**Calculated energy above the bulk and mean nearest-neighbour distance for sheets that contain indium**

Here are 14 sheets that contain indium with their energy above the bulk and mean nearest-neighbour distance. Every value comes from a PBE+D3(BJ) calculation in VASP.

```
crystal	form	energy above the bulk (J/m²)	mean nearest-neighbour distance (Å)
InP	single layer	0.83	2.68
ScInSe3	3 layers	0.56	2.60
InSb3Te6	single layer	0.47	2.99
In2BiSbTe6	2 layers	0.44	2.98
In2Sb2Te3Se3	2 layers	0.42	2.83
InBiTeSe2	3 layers	0.41	2.85
YInSe2S	3 layers	0.39	2.70
In2Te5	single layer	0.39	2.83
AlInTeSe2	single layer	0.32	2.62
GaIn3Se4	single layer	0.30	2.59
GaIn3Se3S	2 layers	0.30	2.54
GaInS2	3 layers	0.30	2.44
In4TeSeS2	single layer	0.28	2.60
InClO	2 layers	0.21	2.29
```

- Sort by mean nearest-neighbour distance and the energy above the bulk mostly climbs along, though a few crystals step out of line.
- Take In2Te5 and ScInSe3: the mean nearest-neighbour distance is larger for In2Te5 (2.83 Å against 2.60 Å), but the energy above the bulk is lower (0.39 J/m² against 0.56 J/m²).
- Compare InBiTeSe2 with InP as well. The mean nearest-neighbour distance is larger for InBiTeSe2, 2.85 Å against 2.68 Å, yet the energy above the bulk of InBiTeSe2 is lower: 0.41 J/m² against 0.83 J/m² for InP.
- The highest energy above the bulk belongs to InP, at 0.83 J/m², and the lowest energy above the bulk to InClO, at 0.21 J/m².